### Computed densities of states at the Fermi level of crystals of four elements

For 9 crystals of four elements, the table gives densities of states at the Fermi level. The values come from r2SCAN calculations run in VASP. Before these calculations, all structures had been relaxed with PBEsol. Only the mean atomic mass is not calculated. It is fixed by the formula.

| crystal | structure | mean atomic mass (u) | DOS at the Fermi level (states/eV per atom) |
|---|---|---|---|
| LaYPt4Si4 | P4mm | 112.05 | 0.47 |
| Ta3Ir3SiGe2 | P-6 | 143.65 | 0.77 |
| AlGa3P2N2 | P3m1 | 40.76 | 0.08 |
| TaMoCN | Cm | 75.73 | 0.12 |
| Ca2TiNbSe6 | P-3m1 | 69.48 | 0.14 |
| TiNbPb2Se6 | P-3m1 | 102.90 | 0.15 |
| Ta3Ni3SiGe2 | P-6 | 99.14 | 0.73 |
| Ta3Pt3SiGe2 | P-6 | 144.60 | 0.55 |
| TaNbCN | Cm | 74.97 | 0.51 |

As a rule, the entries with a higher mean atomic mass are also those with a higher density of states at the Fermi level. The trend does not hold for LaYPt4Si4 and Ta3Ni3SiGe2. Although the mean atomic mass of LaYPt4Si4 is higher (112.05 u versus 99.14 u), its density of states at the Fermi level is lower (0.47 states/eV per atom versus 0.73 states/eV per atom).